### Density of states near the Fermi level and density, calculated for crystals that contain platinum

For 12 crystals that contain platinum, density of states near the Fermi level and density were calculated with WC in SIESTA, and the table gives the results.

```
crystal	structure	DOS within 0.2 eV of the Fermi level (states/eV per atom)	density (g/cm³)
PtSn2	fluorite	0.348	10.4
Pt4Si3Ge	Pm	0.240	12.6
Mg2PtPb	P6_3/mmc	0.204	9.0
AlAgPtRu2	I4mm	1.165	12.2
Ni2Pt2SiGe	P4mm	0.138	12.8
TiPtSi2	P2_1/m	0.325	8.0
CuPt	C2	0.679	16.0
Au2PtSnO4	P-3m1	0.344	10.7
YMgPt	P-62m	0.761	8.2
Cu6Pt	R-3m	0.320	11.3
HfPt4Si3	Pm	0.367	13.4
Ti2PdPtSi4	Pm	0.308	6.9
```

AlAgPtRu2 has the highest density of states near the Fermi level in the table, 1.165 states/eV per atom. The lowest belongs to Ni2Pt2SiGe, with 0.138 states/eV per atom. The table shows no clear tendency connecting density with density of states near the Fermi level. Mean density of states near the Fermi level: 0.276 states/eV per atom for the 5 crystals that contain silicon, 0.546 states/eV per atom for the others.